### Computed surface energy, density of states near the Fermi level, work function and mean nearest-neighbour distance for films that contain carbon

All values below are calculated results, not measurements: surface energy, density of states near the Fermi level, work function and mean nearest-neighbour distance of 12 films that contain carbon, obtained with LDA using the unnamed code.

```
crystal,crystal structure,film,surface energy (J/m²),DOS within 0.2 eV of the Fermi level (states/eV per atom),work function (eV),mean nearest-neighbour distance (Å)
Nb2CN(10-10),R-3m,3.6 Å,2.84,0.52,3.77,2.05
Ta2Nb4C3(110),C2/m,11.9 Å,3.40,0.56,3.89,2.12
NbSiC2(10-10),P6_3mc,11.0 Å,1.72,0.35,4.01,1.90
TiTaNbC3(11-20),P3m1,7.7 Å,3.89,0.37,4.16,2.10
TiMo3C2N2(11-20),P-3m1,7.1 Å,3.50,0.58,4.19,2.05
TaNbC2(11-20),P-6m2,11.0 Å,2.64,0.33,4.25,2.07
Ti6C5N(010),C2/m,9.0 Å,4.32,0.47,4.33,2.05
Ti5WC6(100),C2/m,12.8 Å,2.05,0.24,4.35,2.08
TiWC2(11-20),R-3m,9.1 Å,3.53,0.38,4.53,2.08
SiSn2C(11-20),R3m,7.7 Å,0.76,0.33,4.54,2.10
Si3Ge3Sn2C2(11-20),R3m,5.6 Å,0.68,0.30,4.87,2.12
Si4Ge3C(010),Cm,9.2 Å,1.06,0.26,4.90,2.11
```

The work function of Si4Ge3C(010) is the largest in the set (4.90 eV), and that of Nb2CN(10-10) is the smallest (3.77 eV). Sorting by work function roughly reverses the order by density of states near the Fermi level, with a larger work function usually meaning a lower density of states near the Fermi level. Ti6C5N(010) and NbSiC2(10-10) do not fit the tendency. The work function of Ti6C5N(010) is larger (4.33 eV against 4.01 eV), while its density of states near the Fermi level is higher (0.47 states/eV per atom against 0.35 states/eV per atom). Ti6C5N(010) and Ti5WC6(100) have nearly the same work function (4.33 eV and 4.35 eV) but clearly different density of states near the Fermi level (0.47 states/eV per atom and 0.24 states/eV per atom).